For 7 crystals that contain tin, we calculated the density of states near the Fermi level, mean nearest-neighbour distance and density with r2SCAN, using GPAW. The results are collected in the table. The mean atomic mass in the table is not a result of the calculations. It follows directly from the chemical formula.

| crystal | structure | DOS within 0.2 eV of the Fermi level (states/eV per atom) | mean nearest-neighbour distance (Å) | mean atomic mass (u) | density (g/cm³) |
|---|---|---|---|---|---|
| Au5Sn | F-43m | 0.517 | 2.93 | 183.9 | 15.236 |
| CuAu3Sn4 | P2/m | 0.319 | 2.75 | 141.2 | 10.660 |
| Ni6Sn2BiSb | Pmm2 | 0.488 | 2.49 | 92.0 | 9.717 |
| PdSn4 | Ccce | 0.326 | 2.80 | 116.3 | 8.011 |
| SnC5 | P3m1 | 0.140 | 1.66 | 29.8 | 5.726 |
| Ge5Sn3 | Pmm2 | 0.044 | 2.56 | 89.9 | 5.488 |
| Ge3Sn | R3m | 0.034 | 2.51 | 84.1 | 5.417 |

The density of states near the Fermi level ranges from 0.034 states/eV per atom for Ge3Sn to 0.517 states/eV per atom for Au5Sn. The density and the density of states near the Fermi level tend to move together in this table, although not every pair of crystals follows the pattern. Not every pair fits. Take CuAu3Sn4 (density 10.660 g/cm³, density of states near the Fermi level 0.319 states/eV per atom) and Ni6Sn2BiSb (density 9.717 g/cm³, density of states near the Fermi level 0.488 states/eV per atom): CuAu3Sn4 has the higher density, yet its density of states near the Fermi level is lower.